**Crystals that contain indium: volume per atom and band gap**

The volume per atom and band gap of 9 crystals that contain indium were computed with HSE06+D3 in VASP. The table collects the results. The mean atomic mass follows directly from the formula and was not calculated.

```json
[
  {"crystal": "Al3InSe4", "structure": "Cm", "mean atomic mass (u)": 64, "volume per atom (Å³)": 26.48, "band gap (eV)": 1.971},
  {"crystal": "AlIn2Se3", "structure": "P1", "mean atomic mass (u)": 82, "volume per atom (Å³)": 28.41, "band gap (eV)": 1.828},
  {"crystal": "AlIn3Se4", "structure": "P1", "mean atomic mass (u)": 86, "volume per atom (Å³)": 28.86, "band gap (eV)": 1.611},
  {"crystal": "In8Se5S3", "structure": "Cm", "mean atomic mass (u)": 88, "volume per atom (Å³)": 29.09, "band gap (eV)": 1.378},
  {"crystal": "InBr3", "structure": "C2/m", "mean atomic mass (u)": 89, "volume per atom (Å³)": 32.72, "band gap (eV)": 3.839},
  {"crystal": "In8Se7S", "structure": "R3m", "mean atomic mass (u)": 94, "volume per atom (Å³)": 29.90, "band gap (eV)": 1.245},
  {"crystal": "InSiTe3", "structure": "P-31m", "mean atomic mass (u)": 105, "volume per atom (Å³)": 31.43, "band gap (eV)": 1.045},
  {"crystal": "In2TeSe", "structure": "Cm", "mean atomic mass (u)": 109, "volume per atom (Å³)": 33.45, "band gap (eV)": 1.121},
  {"crystal": "In2TeSe", "structure": "P-6m2", "mean atomic mass (u)": 109, "volume per atom (Å³)": 33.14, "band gap (eV)": 0.719}
]
```

In2TeSe (Cm) has the largest volume per atom, at 33.45 Å³, and Al3InSe4 the smallest, at 26.48 Å³. Crystals with a larger volume per atom mostly have a higher mean atomic mass as well. For InBr3 and In8Se7S the order is not as expected. InBr3 has a larger volume per atom (32.72 Å³ against 29.90 Å³) and a lower mean atomic mass (89 u against 94 u).